### Calculated ionisation energy and minimum direct gap of films that contain strontium

Here we collect 17 films that contain strontium. For each one the table gives the ionisation energy and minimum direct gap, calculated with HSE06@PBE using GPAW. All structures used here were first relaxed with PBE.

| crystal | crystal structure | film | ionisation energy (eV) | minimum direct gap (eV) |
|---|---|---|---|---|
| SrSnSe2(11-20) | R-3m | 8.8 Å | 4.46 | 2.12 |
| SrCdGeTe4(100) | – | 13 Å, Te at the surface | 5.77 | 1.11 |
| Sr3Cd3Ge3Te8Se4(100) | – | 13 Å, Se at the surface | 5.77 | 1.26 |
| SrPbF4(11-20) | R-3m | 4.2 Å | 7.87 | 6.67 |
| SrF2(311) | fluorite | 5.3 Å | 7.95 | 6.76 |
| SrLiSbS3(010) | P2_1/c | 12.4 Å | 5.56 | 2.03 |
| BaSrF4(11-20) | R-3m | 6.4 Å | 7.97 | 7.17 |
| SrCd2P2(0001) | – | 15 Å, Cd at the surface | 4.62 | 1.38 |
| SrMoO4(001) | I4_1/a | 12.2 Å | 8.39 | 5.47 |
| Sr2IBrCl2(11-20) | R3m | 7.2 Å | 6.49 | 4.65 |
| Sr4Sb2O(100) | I4/mmm | 10.0 Å | 3.15 | 0.87 |
| Sr2SO(11-20) | R-3m | 4.0 Å | 4.98 | 3.31 |
| SrAgSeF(100) | P4/nmm | 4.2 Å | 5.10 | 1.95 |
| SrPbTe2(11-20) | R-3m | 7.1 Å | 4.40 | 1.08 |
| BaSrO2(110) | P4/mmm | 8.2 Å | 4.25 | 3.18 |
| BaSrCl2F2(110) | Imma | 6.5 Å | 7.53 | 6.28 |
| SrH2(311) | fluorite | 10.6 Å | 4.55 | 3.27 |

- On the whole, a higher ionisation energy goes with a larger minimum direct gap in this table. Expect some exceptions.
- The tendency does not hold for SrCdGeTe4(100) and BaSrO2(110). The ionisation energy of SrCdGeTe4(100) is 5.77 eV and that of BaSrO2(110) is 4.25 eV, but the minimum direct gap of SrCdGeTe4(100) (1.11 eV) is smaller than that of BaSrO2(110) (3.18 eV).
- Among these crystals, SrMoO4(001) has the highest ionisation energy (8.39 eV) and Sr4Sb2O(100) the lowest (3.15 eV).
- The mean ionisation energy is 7.28 eV for the 5 crystals that contain fluorine and 5.20 eV for all others.